For 8 crystals of space group C222_1 I ran r2SCAN calculations in the unnamed code. The table shows the resulting minimum direct gap, electronic permittivity and minimum optical phonon frequency.

| crystal | minimum direct gap (eV) | electronic relative permittivity | min. optical phonon at Γ (cm⁻¹) |
|---|---|---|---|
| SiO2 | 6.33 | 2.2 | 51 |
| SiGeO4 | 5.20 | 2.5 | 64 |
| SnO2 | 2.83 | 2.7 | −62 |
| SiSe2 | 2.31 | 5.9 | −30 |
| SnSe2 | 1.31 | 6.4 | −28 |
| GeSe2 | 1.57 | 6.9 | −33 |
| AlGa2AsN2 | 1.34 | 7.7 | 123 |
| AlGa2AsP2 | 1.78 | 9.1 | 93 |

- I see a tendency for a larger minimum direct gap to come with a lower electronic permittivity, with a few entries that don't follow it.
- It doesn't hold for every pair. For AlGa2AsP2 I get a minimum direct gap of 1.78 eV and an electronic permittivity of 9.1, for SnSe2 a minimum direct gap of 1.31 eV and an electronic permittivity of 6.4, so AlGa2AsP2 has the larger minimum direct gap but its electronic permittivity is higher.
- The mean minimum direct gap is 4.79 eV among the 3 crystals that contain oxygen, against 1.66 eV among those that don't.

A negative frequency in this table stands for an imaginary one. Where I see one, I read it as a sign that the structure is not stable as it is.